Below are 11 films with (11-20) faces with their ionisation energy, electron affinity, band gap and surface energy. All values were calculated with PBEsol using GPAW 26.7.0 with local orbitals.

| crystal | crystal structure | film | ionisation energy (eV) | electron affinity (eV) | band gap (eV) | surface energy (J/m²) |
|---|---|---|---|---|---|---|
| SiSnC(11-20) | P3m1 | 3.6 Å | 5.03 | 4.0 | 1.062 | 1.3 |
| AlBSbAs(11-20) | R3m | 7.7 Å | 4.89 | 4.3 | 0.602 | 0.9 |
| GeS(11-20) | R3m | 5.6 Å | 4.67 | 4.0 | 0.643 | 0.6 |
| AlGaSbAs(11-20) | P3m1 | 8.3 Å | 4.94 | 3.9 | 1.047 | 0.6 |
| GeSnSeS(11-20) | R3m | 6.0 Å | 4.40 | 3.9 | 0.488 | 0.5 |
| AlIn2SbAs2(11-20) | P3m1 | 4.3 Å | 5.05 | 3.5 | 1.538 | 0.5 |
| CdS(11-20) | wurtzite | 10.3 Å | 6.13 | 4.4 | 1.742 | 0.5 |
| GeTe(11-20) | R3m | 8.3 Å | 4.56 | 3.9 | 0.632 | 0.4 |
| GaInSbAs(11-20) | P3m1 | 4.3 Å | 5.11 | 3.7 | 1.454 | 0.4 |
| Zn2CdTe2Se(11-20) | P3m1 | 6.4 Å | 5.41 | 3.6 | 1.768 | 0.3 |
| Sn2SeS(11-20) | R-3m | 4.1 Å | 4.74 | 3.5 | 1.218 | 0.3 |

On the whole, the ionisation energy rises with the band gap. GeS(11-20) and AlBSbAs(11-20) run against this: GeS(11-20) has the larger band gap (0.643 eV against 0.602 eV), yet its ionisation energy is lower, 4.67 eV against 4.89 eV. Of the entries, 3 contain germanium. Their mean band gap is 0.588 eV, compared with 1.304 eV for the others. The band gap of Zn2CdTe2Se(11-20) is the largest in the table, at 1.768 eV, and that of GeSnSeS(11-20) the smallest, at 0.488 eV.